# Table of calculated Young's modulus and density for crystals that contain gold

Calculations with PET-MAD-S 1.6 in UPET 0.3.1 were carried out for 7 crystals that contain gold. The table gives the resulting Young's modulus and density.

```
crystal      structure  Young's modulus (GPa)  density (g/cm³)
Li2Ag3Au3        P-6m2                  58.43            11.68
Cu2Ag3AuSn2         Pm                  55.12            10.53
Al2GaAu3Te6         Cm                  39.62             6.66
In3Au8Pd4Bi     I4/mmm                  52.38            14.70
Mg6AuPt          P-6m2                  67.48             6.11
InAuPd2         P4/mmm                 122.27            13.03
ZrHfIn3Au3        Fmm2                  87.12            12.63
```

Sorting the crystals by density does not bring out any consistent trend in the Young's modulus. Averaged over the 3 crystals that contain indium, the Young's modulus is 87.26 GPa. For the others, the average is 55.16 GPa.

These results do not demonstrate that all of the crystals can be made, and some exist only as hypothetical structures.